Using rVV10 in the unnamed plane-wave code, I worked out the band gap and formation energy for 15 crystals that contain lead, and these calculated values make up the table below. The mean atomic mass in the table is not a calculated result, as it follows directly from the chemical formula.

<table>
<tr><th>crystal</th><th>structure</th><th>band gap (eV)</th><th>mean atomic mass (u)</th><th>formation energy (eV/atom)</th></tr>
<tr><td>SnPb3Se4</td><td>C2/m</td><td>0.00</td><td>132.02</td><td>-0.36</td></tr>
<tr><td>Si4Ge4Pb3C3</td><td>R3m</td><td>0.00</td><td>75.75</td><td>0.49</td></tr>
<tr><td>InPbAsI2</td><td>P-6m2</td><td>0.00</td><td>130.15</td><td>-0.41</td></tr>
<tr><td>Ni2Pb2Te5</td><td>P-3m1</td><td>0.00</td><td>129.98</td><td>-0.15</td></tr>
<tr><td>GePbSe2</td><td>Pmn2_1</td><td>0.36</td><td>109.44</td><td>-0.40</td></tr>
<tr><td>YPbSbI2</td><td>P-6m2</td><td>0.42</td><td>134.33</td><td>-0.44</td></tr>
<tr><td>ZnPbS2</td><td>P3m1</td><td>0.68</td><td>84.17</td><td>-0.63</td></tr>
<tr><td>ScPbAsI2</td><td>P-6m2</td><td>0.73</td><td>116.18</td><td>-0.63</td></tr>
<tr><td>ZnPbTeSe</td><td>R3m</td><td>0.74</td><td>119.79</td><td>-0.29</td></tr>
<tr><td>SnPbO2</td><td>Cmc2_1</td><td>1.43</td><td>89.48</td><td>-1.29</td></tr>
<tr><td>LaTaPb2O6</td><td>Pmm2</td><td>1.68</td><td>83.03</td><td>-2.41</td></tr>
<tr><td>PbI2</td><td>R-3m</td><td>1.99</td><td>153.67</td><td>-0.99</td></tr>
<tr><td>Sr3PbO4</td><td>I4mm</td><td>2.24</td><td>66.76</td><td>-2.34</td></tr>
<tr><td>PbBr2</td><td>R-3m</td><td>2.27</td><td>122.34</td><td>-1.18</td></tr>
<tr><td>GePbF4</td><td>P2_1</td><td>3.71</td><td>59.30</td><td>-2.37</td></tr>
</table>

On the whole, crystals with a higher formation energy have a smaller band gap, although the pattern is not perfect. ZnPbTeSe goes against this. Its formation energy is higher than that of InPbAsI2 (-0.29 eV/atom against -0.41 eV/atom), yet its band gap is larger (0.74 eV against 0.00 eV). LaTaPb2O6 (formation energy -2.41 eV/atom) and GePbF4 (formation energy -2.37 eV/atom) are nearly identical in formation energy but not in band gap, which is 1.68 eV and 3.71 eV respectively. This type of calculation does not establish that every crystal listed can be made. Some of them exist only on paper.